**Lattice parameter b, density, lattice parameter a and formation energy for a set of crystals of space group P2/c that contain oxygen**

I ran SevenNet-l3i5 calculations in SevenNet 0.13.0 for 9 crystals of space group P2/c that contain oxygen. The table gives the resulting lattice parameter b, density, lattice parameter a and formation energy for each of them.

\begin{tabular}{lrrrr}
\hline
crystal & b (Å) & density (g/cm³) & a (Å) & formation energy (eV/atom) \\
\hline
ScNbO4 & 5.78 & 4.621 & 4.8629 & -3.0055 \\
YNbO4 & 5.51 & 5.369 & 5.1604 & -3.0841 \\
AlGaCu2O4 & 5.90 & 5.550 & 5.9846 & -1.7028 \\
LaNbO4 & 5.75 & 5.806 & 5.3366 & -3.0918 \\
HfTiO4 & 5.52 & 6.204 & 5.5114 & -3.2867 \\
ScTaO4 & 5.76 & 6.694 & 4.8413 & -3.1906 \\
YTaO4 & 5.56 & 7.278 & 5.1581 & -3.2548 \\
TaInO4 & 5.88 & 7.943 & 4.8969 & -2.3533 \\
LuTaO4 & 5.75 & 9.226 & 5.0135 & -3.2907 \\
\hline
\end{tabular}

The lattice parameter b ranges from 5.51 Å for YNbO4 up to 5.90 Å for AlGaCu2O4. Crystals with a larger lattice parameter b mostly have a higher formation energy as well. Compare LuTaO4 with YNbO4: with lattice parameter b values of 5.75 Å and 5.51 Å, the lattice parameter b of LuTaO4 is larger. Its formation energy, however, is lower, at −3.2907 eV/atom against −3.0841 eV/atom. Take the series ScNbO4 5.78 Å, YNbO4 5.51 Å, LaNbO4 5.75 Å. One element goes down its group step by step, yet the lattice parameter b does not change in one direction.